**Elastic constant C11 and shear modulus of crystals that contain arsenic**

Here you find 9 crystals that contain arsenic, each with its elastic constant C11 and shear modulus. These numbers come from PET-OMat-S calculations run in UPET 0.3.1.

```
crystal             C11 (GPa)  shear modulus (GPa)
In3AsP2 (I-4m2)          99.3                29.07
Mg2AsI (R3m)             54.1                 7.85
InBAs2 (P-4m2)          117.9                34.62
Al2GaAs3 (P3m1)         124.3                39.94
GaIn2AsN2 (P3m1)        127.9                34.28
Hf2AlAsTe2 (P-4m2)      157.9                38.90
Cs5Cd2As3 (I4/mmm)       23.5                 7.66
SrMg2AsP (P3m1)          99.8                36.98
AlB2Sb2As (P3m1)        165.8                60.34
```

On the whole, a higher elastic constant C11 tends to come with a higher shear modulus. This does not hold for GaIn2AsN2 and SrMg2AsP. The elastic constant C11 of GaIn2AsN2 is higher (127.9 GPa against 99.8 GPa), but its shear modulus of 34.28 GPa is lower than the 36.98 GPa of SrMg2AsP. Looking at the shear modulus column, the values range from 7.66 GPa for Cs5Cd2As3 up to 60.34 GPa for AlB2Sb2As. Among the entries, 3 crystals contain aluminium. Their shear modulus averages 46.39 GPa, and that of the other crystals 25.08 GPa.